Each of the 17 crystals of space group Cm that contain arsenic below appears with its formation energy and estimated Vickers hardness. The values come from calculations with PET-OMat-S in UPET 0.3.1.

```json
[
  {"crystal": "Al2InB3Sb3As3", "formation energy (eV/atom)": 0.295, "estimated Vickers hardness (GPa)": 4.70},
  {"crystal": "Al3Ga2InAs5P", "formation energy (eV/atom)": -0.390, "estimated Vickers hardness (GPa)": 5.65},
  {"crystal": "Al4AsP3", "formation energy (eV/atom)": -0.584, "estimated Vickers hardness (GPa)": 6.72},
  {"crystal": "Al8GaInAs10", "formation energy (eV/atom)": -0.435, "estimated Vickers hardness (GPa)": 5.71},
  {"crystal": "Al3GaIn2Sb5As", "formation energy (eV/atom)": -0.155, "estimated Vickers hardness (GPa)": 3.79},
  {"crystal": "In5Sb2AsP2", "formation energy (eV/atom)": -0.158, "estimated Vickers hardness (GPa)": 3.73},
  {"crystal": "Al6SbAs5", "formation energy (eV/atom)": -0.405, "estimated Vickers hardness (GPa)": 5.68},
  {"crystal": "Ga5InAs2P4", "formation energy (eV/atom)": -0.345, "estimated Vickers hardness (GPa)": 6.20},
  {"crystal": "Al4In2As3P3", "formation energy (eV/atom)": -0.424, "estimated Vickers hardness (GPa)": 5.55},
  {"crystal": "Ga5As2P3", "formation energy (eV/atom)": -0.380, "estimated Vickers hardness (GPa)": 6.67},
  {"crystal": "Al5GaSb2As4", "formation energy (eV/atom)": -0.339, "estimated Vickers hardness (GPa)": 5.34},
  {"crystal": "Al3GaIn2Sb2As4", "formation energy (eV/atom)": -0.268, "estimated Vickers hardness (GPa)": 4.55},
  {"crystal": "AlGa2InSb3As", "formation energy (eV/atom)": -0.162, "estimated Vickers hardness (GPa)": 3.88},
  {"crystal": "AlGaSbAs", "formation energy (eV/atom)": -0.255, "estimated Vickers hardness (GPa)": 4.85},
  {"crystal": "Ga3In2SbAs4", "formation energy (eV/atom)": -0.243, "estimated Vickers hardness (GPa)": 4.45},
  {"crystal": "Al2Ga6In4Sb9As3", "formation energy (eV/atom)": -0.164, "estimated Vickers hardness (GPa)": 3.80},
  {"crystal": "Al2In4Sb3As3", "formation energy (eV/atom)": -0.174, "estimated Vickers hardness (GPa)": 3.38}
]
```

The estimated Vickers hardness and the formation energy mostly move in opposite directions in this table. One exception involves Al2InB3Sb3As3 and Al2In4Sb3As3. Although Al2InB3Sb3As3 has the higher estimated Vickers hardness, with 4.70 GPa against 3.38 GPa, its formation energy of 0.295 eV/atom is higher than that of Al2In4Sb3As3, −0.174 eV/atom. The comparison of Ga5InAs2P4 with Al4In2As3P3 gives a further counterexample. Here Ga5InAs2P4 has the higher estimated Vickers hardness (6.20 GPa against 5.55 GPa), and its formation energy nonetheless is higher (−0.345 eV/atom against −0.424 eV/atom). Of the crystals in the table, 11 contain antimony. Their mean formation energy is −0.184 eV/atom, against −0.426 eV/atom for the remainder. At the top of the range in formation energy stands Al2InB3Sb3As3 with 0.295 eV/atom. At the bottom stands Al4AsP3 with −0.584 eV/atom.